Volume per atom, Poisson's ratio, transverse speed of sound and longitudinal speed of sound for crystals that contain palladium

Calculated volume per atom, Poisson's ratio, transverse speed of sound and longitudinal speed of sound for 11 crystals that contain palladium are given in the table. The calculations used PET-MAD-S 1.6 as implemented in UPET.

```
crystal,volume per atom (Å³),Poisson's ratio,transverse speed of sound (km/s),longitudinal speed of sound (km/s)
InAuPd2 (P4/mmm),16.717,0.336,1.9,3.8
Pd4SiGe3 (Pm),15.866,0.319,2.4,4.7
LuPdGe (P6_3mc),18.573,0.316,2.1,4.0
Mg3Pd2 (P-3m1),18.639,0.319,2.4,4.6
TiPdSi2 (Pmn2_1),14.255,0.343,2.8,5.8
Pd6SiGe2 (P-6),14.803,0.392,1.9,4.5
TiPdSi2 (P2_1/m),14.927,0.382,2.3,5.3
TaNbPd2 (Pmma),16.486,0.388,1.9,4.5
HfPdSn (half-Heusler),21.009,0.287,2.4,4.4
LaPd3 (Cu3Au type),18.495,0.318,2.1,4.0
La2Ga4Pd3Ir (P4mm),19.409,0.426,1.3,3.7
```

On the whole, the volume per atom runs against the longitudinal speed of sound: where the longitudinal speed of sound is higher, the volume per atom is usually smaller. Compare Mg3Pd2 with InAuPd2. The longitudinal speed of sound is 4.6 km/s for Mg3Pd2 and 3.8 km/s for InAuPd2, so it is higher for Mg3Pd2, yet the volume per atom of Mg3Pd2, 18.639 Å³, is larger than the 16.717 Å³ of InAuPd2.